**Calculated values of volume per atom and maximum zone-centre phonon frequency without LO shift for crystals that contain tin**

The table lists the volume per atom and maximum zone-centre phonon frequency without LO shift of 14 crystals that contain tin, calculated with r2SCAN in GPAW. The mean atomic mass column was determined from the composition alone and did not depend on the calculations.

| crystal | mean atomic mass (u) | volume per atom (Å³) | max. phonon at Γ, no LO shift (cm⁻¹) |
|---|---|---|---|
| SiGe2Sn (I-42d) | 73.01 | 24.679 | 394 |
| Cu2ZnSnSe4 (I-42m) | 78.38 | 23.127 | 227 |
| Zn3Sn (Cu3Au type) | 78.71 | 17.638 | 152 |
| SnAs (rock salt) | 96.82 | 23.695 | 81 |
| Si3Ge4Sn (P-43m) | 61.69 | 23.056 | 397 |
| Cs2SnBr6 (Fm-3m) | 95.99 | 36.760 | 207 |
| BaAlSn (P-6m2) | 94.34 | 32.623 | 311 |
| SiSn (Imm2) | 73.40 | 28.570 | 433 |
| GaSnTe2 (P4/mmm) | 110.91 | 28.722 | 88 |
| LaSn3 (Cu3Au type) | 123.76 | 27.620 | 142 |
| Si3Sn (Pmn2_1) | 50.74 | 23.396 | 487 |
| Si3Ge4Sn (Pmm2) | 61.69 | 23.029 | 408 |
| Si6GeSn (R3m) | 44.98 | 22.077 | 482 |
| LiCdAuSn (F-43m) | 108.76 | 19.215 | 251 |

When the crystals were compared pairwise, the one with the higher mean atomic mass usually had the lower maximum zone-centre phonon frequency without LO shift. For LiCdAuSn and Zn3Sn, the relation was reversed: LiCdAuSn had the higher mean atomic mass (108.76 u, compared with 78.71 u), yet its maximum zone-centre phonon frequency without LO shift (251 cm⁻¹) was higher than that of Zn3Sn (152 cm⁻¹).

The crystals GaSnTe2 and LiCdAuSn had nearly the same mean atomic mass (110.91 u and 108.76 u) but clearly different values of maximum zone-centre phonon frequency without LO shift (88 cm⁻¹ and 251 cm⁻¹). A mean maximum zone-centre phonon frequency without LO shift of 434 cm⁻¹ was found for the 6 crystals that contain silicon, against 182 cm⁻¹ for the others.